## Crystals of space group P-62m that contain platinum compared by density and lattice parameter c

The following table gives calculated values of density and lattice parameter c for 13 crystals of space group P-62m that contain platinum. All values were obtained with MACE-MPA-0 in MACE.

| crystal | density (g/cm³) | c (Å) |
|---|---|---|
| Li6PtPb2 | 6.41 | 3.071 |
| FePtSb | 12.04 | 3.150 |
| NiPtSi | 11.74 | 3.309 |
| Pt6SiGe2 | 16.12 | 3.637 |
| Pt2Si | 15.64 | 3.656 |
| Pt2Ge | 16.29 | 3.662 |
| PdPtSi | 12.38 | 3.677 |
| Pt6Si2Ge | 15.82 | 3.680 |
| MnPtP | 10.76 | 3.725 |
| Ti3Pt3Si2Ge | 10.29 | 3.784 |
| Zr3Al3Cu2Pt | 7.23 | 4.047 |
| LaInPt | 10.21 | 4.143 |
| PtRu2 | 15.44 | 4.386 |

The lattice parameter c is largest for PtRu2, at 4.386 Å, and smallest for Li6PtPb2, at 3.071 Å. Comparing the density with the lattice parameter c across the table reveals no consistent pattern.